# Band gap, ionisation energy and electron affinity computed for films that contain phosphorus

Below you will find 8 films that contain phosphorus, each with its band gap, ionisation energy and electron affinity as calculated in VASP with SCAN. The crystal structures themselves had been relaxed beforehand with a different method, PBEsol.

| crystal | crystal structure | film | band gap (eV) | ionisation energy (eV) | electron affinity (eV) |
|---|---|---|---|---|---|
| GaPO4(100) | I-4 | 7.4 Å | 3.669 | 8.97 | 5.3 |
| GaIn4AsP4(010) | Cm | 4.1 Å | 1.912 | 5.56 | 3.7 |
| Al3Sb2P(110) | Cmc2_1 | 12.5 Å | 1.470 | 5.36 | 3.9 |
| Al2GaInP4(11-20) | P3m1 | 5.9 Å | 1.390 | 5.89 | 4.5 |
| BP(10-10) | wurtzite | 11.0 Å | 0.764 | 5.23 | 4.5 |
| AlIn2AsP2(11-20) | P3m1 | 6.1 Å | 0.756 | 5.49 | 4.7 |
| Al5AsP4(100) | I-4 | 17.4 Å | 0.709 | 5.35 | 4.6 |
| Cd2P3I(001) | C2/c | 7.4 Å | 0.339 | 4.90 | 4.6 |

There is no clear pattern linking the band gap to the electron affinity in these data.